The table below summarises the minimum direct gap, density and volume per atom of 6 crystals of space group P4/mmm that contain hydrogen. All values were obtained from r2SCAN calculations performed in GPAW.

```
crystal  minimum direct gap (eV)  density (g/cm³)  volume per atom (Å³)
ScH2F                        2.7            1.817                15.075
RbNaH2                       2.5            2.144                21.389
CsRbH2                       2.5            3.046                30.040
RbLiH2                       2.4            1.988                19.723
TaHO2                        2.0            6.327                14.038
RbTlH2                       1.6            5.870                20.639
```

Across the table, the volume per atom spans from 14.038 Å³ in TaHO2 up to 30.040 Å³ in CsRbH2. The volume per atom and the minimum direct gap do not appear to be related in any systematic way here.